## Calculated density of states near the Fermi level and work function in films that contain nitrogen

The table lists density of states near the Fermi level and work function for 13 films that contain nitrogen. All values were calculated with r2SCAN in VASP.

```
crystal          crystal structure    film  DOS within 0.2 eV of the Fermi level (states/eV per atom)  work function (eV)
ZrN(001)                 rock salt  11.4 Å                                                       0.34               2.180
VWN2(100)                     Imm2   5.6 Å                                                       0.66               4.585
ZrHf3Ti2N6(100)               C2/m   9.4 Å                                                       0.39               2.913
BaN2(010)                     C2/c   4.4 Å                                                       0.56               1.530
HfTi3N2(010)                  Amm2   3.5 Å                                                       0.83               3.756
HfTiCrN3(010)                 Imm2   6.5 Å                                                       0.27               2.931
Nb3CN2(010)                   Amm2   4.6 Å                                                       1.13               4.110
HfTaN2(11-20)                P-6m2   4.5 Å                                                       0.65               4.105
TaMoN(110)                  P4/nmm  10.8 Å                                                       0.35               3.764
Ta2CN(110)                  Cmc2_1  12.4 Å                                                       0.43               2.950
V3GeN(110)                    Cmcm   5.7 Å                                                       0.70               3.937
V8N(100)                  P4_2/mnm   8.6 Å                                                       1.02               4.763
Ti2VMoN2(100)                 Imm2   4.0 Å                                                       0.76               3.497
```

Where the density of states near the Fermi level is higher, the work function is usually larger too. Compare BaN2(010) with HfTiCrN3(010). The density of states near the Fermi level of BaN2(010) is higher: 0.56 states/eV per atom against 0.27 states/eV per atom. The work function of BaN2(010) is smaller: 1.530 eV against 2.931 eV. The tendency also fails for HfTi3N2(010) and VWN2(100). HfTi3N2(010) has the higher density of states near the Fermi level, with 0.83 states/eV per atom compared with 0.66 states/eV per atom. Its work function of 3.756 eV is nonetheless smaller than the value of 4.585 eV for VWN2(100). Of the crystals in the table, Nb3CN2(010) has the highest density of states near the Fermi level, at 1.13 states/eV per atom. The lowest density of states near the Fermi level belongs to HfTiCrN3(010), at 0.27 states/eV per atom.